For 15 yttrium vacancies, the outward shift of the neighbours, defect formation energy and maximum shift of a host atom are given in the following table. The values were obtained from calculations with PET-OMAD-S in UPET.

```
crystal     crystal structure                                                                defect  mean outward shift of neighbours (Å)  defect formation energy (eV)  max. shift of a host atom (Å)
YC6                  P6_3/mmc                                           Y vacancy, cell of 41 atoms                                 -0.01                           0.0                            0.0
YIn3               Cu3Au type                                           Y vacancy, cell of 31 atoms                                 -0.09                           0.4                            0.1
Y8SbAs3Te4               R-3m                   Y vacancy (next to 3 As and 3 Te), cell of 31 atoms                                 -0.01                           2.7                            0.1
YAl3                 P6_3/mmc                                           Y vacancy, cell of 23 atoms                                 -0.14                           3.1                            0.2
Y2Sc2Si3                P-6m2                             Y vacancy (3-fold site), cell of 27 atoms                                 -0.32                           3.2                            0.3
YB6                     Pm-3m                                           Y vacancy, cell of 27 atoms                                 -0.01                           3.3                            0.0
Y2Pt2SiTe                 R3m                            Y vacancy (10-fold site), cell of 23 atoms                                 -0.26                           3.7                            0.9
LaYB4C4                  P4/m                                           Y vacancy, cell of 39 atoms                                  0.03                           3.8                            0.1
YSb                 rock salt                                           Y vacancy, cell of 31 atoms                                 -0.05                           4.5                            0.0
Y2C2IBr                     –                      Y vacancy (site 1 of 2), sheet, cell of 23 atoms                                  0.16                           4.7                            0.2
YAs                 rock salt                                           Y vacancy, cell of 31 atoms                                  0.00                           6.1                            0.0
CaYPS                    Pmmm  Y vacancy, −1.6% biaxial strain in the (100) plane, cell of 31 atoms                                  0.07                           7.0                            0.1
YSc2N3                  P-3m1                                           Y vacancy, cell of 35 atoms                                  0.16                           8.4                            0.2
Y2Sc3N5                  R-3m                                           Y vacancy, cell of 39 atoms                                  0.13                           8.6                            0.1
YIn3N4                  Pm-3m                                           Y vacancy, cell of 31 atoms                                  0.06                           9.6                            0.1
```

It can be seen that outward shift of the neighbours and defect formation energy mostly rise together: the crystals with a larger outward shift of the neighbours usually have a higher defect formation energy. Not all crystals follow the trend, as the Y vacancy in YC6 and the Y vacancy in Y2Pt2SiTe show. The outward shift of the neighbours is larger for the Y vacancy in YC6 (-0.01 Å versus -0.26 Å), but the defect formation energy of the Y vacancy in YC6, 0.0 eV, is lower than that of the Y vacancy in Y2Pt2SiTe, 3.7 eV.

The lowest defect formation energy in this set, 0.0 eV, belongs to the Y vacancy in YC6, and the highest defect formation energy, 9.6 eV, belongs to the Y vacancy in YIn3N4. If only the 3 crystals that contain nitrogen are considered, a mean defect formation energy of 8.9 eV is obtained, compared with 3.5 eV for the remaining crystals.